Debye temperature, elastic constant C12 and elastic constant C13 of elemental crystals

The rows hold 13 elemental crystals. Their Debye temperature, elastic constant C12 and elastic constant C13 are calculated values, obtained with PET-OMat-S in UPET.

| crystal | elastic Debye temperature (K) | C12 (GPa) | C13 (GPa) |
|---|---|---|---|
| Be (hcp) | 1337.45 | 66.05 | 19 |
| Fe (hcp) | 575.86 | 116.33 | 102 |
| Ru (hcp) | 525.41 | 171.55 | 158 |
| Os (hcp) | 449.32 | 220.65 | 213 |
| Mg (R-3m) | 367.76 | 19.06 | 16 |
| Re (hcp) | 353.48 | 254.25 | 222 |
| Zr (P6/mmm) | 299.36 | 82.43 | 44 |
| Al (hcp) | 297.62 | 69.34 | 53 |
| Hf (hcp) | 246.87 | 59.33 | 66 |
| Y (P6_3/mmc) | 217.92 | 21.73 | 19 |
| Te (P3_221) | 141.22 | 14.82 | 20 |
| Au (P6_3/mmc) | 95.54 | 132.31 | 121 |
| Tl (hcp) | 51.73 | 26.40 | 26 |

Sort the rows by elastic constant C13, and the elastic constant C12 mostly rises along with it. Compare Hf with Zr. The elastic constant C13 is 66 GPa for Hf and 44 GPa for Zr. The elastic constant C12 is 59.33 GPa and 82.43 GPa. So Hf has the higher elastic constant C13 and yet the lower elastic constant C12. Tl and Be are another exception. Tl has the higher elastic constant C13, 26 GPa against 19 GPa. Yet its elastic constant C12 is lower, 26.40 GPa against 66.05 GPa. The elastic constant C12 of Re is the highest here, at 254.25 GPa. That of Te is the lowest, at 14.82 GPa.